## Net spin moments per atom across a set of crystals of space group Pmm2 that contain platinum

Using PBE in Quantum ESPRESSO 7.5, net spin moments per atom were calculated for 8 crystals of space group Pmm2 that contain platinum, and the table gives the results. All structures come from an earlier relaxation with PBEsol, a different method. Mean atomic masses are taken from the formula and are not results of the calculations.

| crystal | net moment per atom (μB) | mean atomic mass (u) |
|---|---|---|
| MnCoNiPt | 1.53 | 91.9 |
| Fe2CoNi2Pt3 | 1.30 | 109.2 |
| Fe2Ni2PdPt3 | 1.16 | 115.1 |
| Fe2Ni2AuPt3 | 1.12 | 126.4 |
| FeNi6Pt | 0.88 | 75.4 |
| Al6Co2NiCuPt2 | 0.09 | 66.0 |
| Al6Co2Ni2CuPt | 0.07 | 54.6 |
| Co2NiPtSi2Ge2 | 0.06 | 71.6 |

The mean atomic mass and the net spin moment per atom tend to rise together: a crystal whose mean atomic mass is higher usually has a larger net spin moment per atom. Against the trend, the net spin moment per atom of Fe2Ni2AuPt3 (1.12 μB) is smaller than that of MnCoNiPt (1.53 μB), even though the mean atomic mass of Fe2Ni2AuPt3 is higher, 126.4 u against 91.9 u. MnCoNiPt shows the largest net spin moment per atom here (1.53 μB), Co2NiPtSi2Ge2 the smallest (0.06 μB).